**Crystals of space group P4/nmm that contain indium compared by elastic constant C13 and lattice parameter a**

For 6 crystals of space group P4/nmm that contain indium, the following table gives the elastic constant C13 and lattice parameter a. All values were calculated with PET-OMAD-S, using UPET 0.3.1.

```
crystal  C13 (GPa)   a (Å)
BaIn2           20  4.9533
NaInSi          18  4.4577
YInN2          110  3.4079
ScInN2         126  3.2286
GaInN2         126  3.1722
InAlN2         122  3.1172
```

The lattice parameter a ranges from 3.1172 Å for InAlN2 to 4.9533 Å for BaIn2. Crystals with a larger lattice parameter a mostly have a lower elastic constant C13. An exception is ScInN2: its lattice parameter a is larger than that of InAlN2 (3.2286 Å against 3.1172 Å), yet its elastic constant C13 is higher (126 GPa against 122 GPa).